Using ABINIT with PBE, the density, lattice parameter a and minimum direct gap were calculated for 7 crystals of space group P31m that contain nitrogen, and the table below gives the values. No calculation is needed for the mean atomic mass, which is given by the formula.

```
crystal     density (g/cm³)  mean atomic mass (u)  a (Å)  minimum direct gap (eV)
AlIn5N6                 6.3                 57.09   6.07                      0.2
AlGa5N6                 5.5                 38.30   5.55                      2.1
Al3Ga2InN6              4.9                 34.94   5.60                      2.0
Al5InN6                 4.0                 27.81   5.54                      2.9
Al5GaN6                 3.7                 24.06   5.44                      3.6
Sc5AlN6                 3.6                 27.98   6.32                      0.8
AlB5N6                  3.4                 13.76   4.61                      5.2
```

In most cases, a crystal with a larger lattice parameter a has a smaller minimum direct gap. For Sc5AlN6 and AlIn5N6 the tendency does not hold. With 6.32 Å, the lattice parameter a of Sc5AlN6 is larger than the 6.07 Å of AlIn5N6, yet its minimum direct gap, 0.8 eV, is larger than 0.2 eV. Of all the entries, Sc5AlN6 reaches the largest lattice parameter a and AlB5N6 the smallest lattice parameter a, at 6.32 Å and 4.61 Å respectively.